**Minimum optical phonon frequency, formation energy, volume per atom and maximum zone-centre phonon frequency without LO shift calculated for crystals of space group P-4m2**

The table summarizes the minimum optical phonon frequency, formation energy, volume per atom and maximum zone-centre phonon frequency without LO shift computed for 14 crystals of space group P-4m2, using the PBEsol method as implemented in the unnamed plane-wave code.

```
crystal,min. optical phonon at Γ (cm⁻¹),formation energy (eV/atom),volume per atom (Å³),"max. phonon at Γ, no LO shift (cm⁻¹)"
Si2GeC,138,0.278,14.876,622.0
Ni2PBr,104,-0.112,16.699,469.1
Hf2SiGeS2,98,-1.213,16.528,328.8
Ni2AsBr,93,-0.002,17.833,325.8
Ta2AgSb3,86,-0.004,20.345,207.6
Al3CuP2S2,77,-0.696,19.235,476.6
CdZnS2,68,-0.721,21.805,305.4
Al3CuP2Se2,60,-0.584,20.856,444.6
Zn3CdS4,55,-0.772,20.478,324.3
Al3CuP2Te2,50,-0.402,23.438,414.1
AlGaIn2As4,49,-0.263,25.311,351.4
GeSn4C3,49,0.735,18.588,564.0
ZnCdTe2,42,-0.380,30.911,171.4
AlGa7Bi8,23,0.064,31.793,290.7
```

The upper end of the minimum optical phonon frequency range is occupied by Si2GeC (138 cm⁻¹) and the lower end by AlGa7Bi8 (23 cm⁻¹). Crystals with a higher minimum optical phonon frequency tend to show a smaller volume per atom. This tendency is not followed by CdZnS2 and GeSn4C3. Although the minimum optical phonon frequency of CdZnS2 is higher (68 cm⁻¹ against 49 cm⁻¹), its volume per atom of 21.805 Å³ is larger than the 18.588 Å³ of GeSn4C3.